Below are 9 films with (110) faces that contain nickel. For each, the table gives maximum atomic spin moment, density of states near the Fermi level and work function, calculated with r2SCAN in VASP 6.6.1. Structure relaxation was done separately, with PBE.

```
crystal         crystal structure                     film  max. spin moment of an atom (μB)  DOS within 0.2 eV of the Fermi level (states/eV per atom)  work function (eV)
Fe2NiRu(110)               P4/mmm                    4.2 Å                              3.26                                                       0.79                4.76
MnNiAs(110)          half-Heusler                    8.0 Å                              4.09                                                       0.40                4.40
Ta5Fe4Ni6(110)                  –  11 Å, Fe at the surface                              2.51                                                       0.73                5.03
CoNiCu(110)                  I4mm                    7.1 Å                              2.04                                                       0.90                4.56
MnNi(110)               CsCl type                    6.2 Å                              3.99                                                       0.52                4.48
FeCoNi2(110)                 Pmm2                    8.1 Å                              3.12                                                       0.88                4.96
FeNi2Pt(110)                 Pmmm                    6.4 Å                              3.27                                                       0.83                5.07
CoNiPt2(110)                 Pmmm                    8.7 Å                              2.20                                                       0.85                5.08
Fe3Ni2(110)                I4/mmm                    5.3 Å                              3.19                                                       1.03                4.51
```

Crystals with a larger maximum atomic spin moment mostly have a lower density of states near the Fermi level. The trend is not strict. Not every crystal fits. Fe3Ni2(110) has a larger maximum atomic spin moment than CoNiPt2(110) (3.19 μB against 2.20 μB), but a higher density of states near the Fermi level (1.03 states/eV per atom against 0.85 states/eV per atom).